Using SevenNet at the SevenNet-0+D3(BJ) level, we calculated the change in volume per atom and distance to the site's neighbours of 15 point defects in crystals that contain chlorine. The values are listed below.

```
crystal    crystal structure                                              defect  change in volume (%)  mean distance to neighbours (Å)
MgZnCl4                P-4m2                          Li-doped, cell of 24 atoms                  −2.1                            2.343
ScCl3                    R-3                                              25% Zr                  −1.6                            2.514
LiNbCl6                  R-3                           W-doped, cell of 32 atoms                  −1.3                            2.328
SbI3Cl8                  P-1                           O-doped, cell of 36 atoms                  −1.2                            1.830
MgCl2                   R-3m    12.5% Se, +2% biaxial strain in the (0001) plane                  −0.7                            2.698
LaClO                 P4/nmm                           S-doped, cell of 24 atoms                  −0.3                            3.477
Bi2BrClO2               Imma                          Cd-doped, cell of 24 atoms                   0.3                            2.382
RbNiCl3             P6_3/mmc                          Li-doped, cell of 30 atoms                   0.3                            2.527
TiAsCl                  P3m1     11.1% S, −1% biaxial strain in the (0001) plane                   0.7                            2.417
Cs3P2Cl9               P-3m1                          As-doped, cell of 28 atoms                   0.8                            2.458
CsMgCl3             P6_3/mmc                          Br-doped, cell of 30 atoms                   0.9                            2.696
Na4BrCl3                Immm  8.33% Se, −0.75% biaxial strain in the (100) plane                   0.9                            2.871
CdCl2                   R-3m                                            14.3% Sb                   1.5                            2.716
K4BrCl3                 R-3m                          Te-doped, cell of 32 atoms                   1.9                            3.322
CsCl               rock salt                          Te-doped, cell of 32 atoms                   2.8                            3.580
```

At the top of the range for change in volume per atom is Te-doped CsCl, with 2.8 %. At the bottom is Li-doped MgZnCl4, with −2.1 %. As the change in volume per atom becomes larger, the distance to the site's neighbours mostly becomes larger too, with some exceptions. Br-doped CsMgCl3 and S-doped LaClO go against this tendency. The change in volume per atom is larger for Br-doped CsMgCl3 (0.9 %) than for S-doped LaClO (−0.3 %), whereas the distance to the site's neighbours of Br-doped CsMgCl3, 2.696 Å, is smaller than that of S-doped LaClO, 3.477 Å. Of the crystals in the table, 3 contain caesium. Their mean change in volume per atom is 1.5 %, whereas that of the rest is −0.1 %.